# The calculated minimum optical phonon frequency and mean nearest-neighbour distance of a set of crystals of space group P-4m2

Here are 7 crystals of space group P-4m2, each with its minimum optical phonon frequency and mean nearest-neighbour distance as calculated using PBE+D3(BJ) in SIESTA.

| crystal | min. optical phonon at Γ (cm⁻¹) | mean nearest-neighbour distance (Å) |
|---|---|---|
| GaBP2 | 164.1 | 2.11 |
| Al2SbP | 94.5 | 2.47 |
| Ga2SbP | 64.5 | 2.48 |
| GaInAs2 | 59.3 | 2.53 |
| CdZnS2 | 49.6 | 2.41 |
| In2SbP | 44.4 | 2.66 |
| MgCdTe2 | 43.0 | 2.80 |

No crystal in the table has a minimum optical phonon frequency above that of GaBP2, which comes to 164.1 cm⁻¹, and none falls below that of MgCdTe2, at 43.0 cm⁻¹. The minimum optical phonon frequency and the mean nearest-neighbour distance pull in opposite directions for most of these crystals, a higher minimum optical phonon frequency generally coming with a smaller mean nearest-neighbour distance. One pair that breaks the pattern is Ga2SbP and CdZnS2. Although Ga2SbP has a higher minimum optical phonon frequency (64.5 cm⁻¹, compared with 49.6 cm⁻¹ for CdZnS2), its mean nearest-neighbour distance is larger (2.48 Å, compared with 2.41 Å). Those 4 crystals that contain phosphorus come out at 91.9 cm⁻¹ for the mean minimum optical phonon frequency, and the remaining crystals at 50.6 cm⁻¹.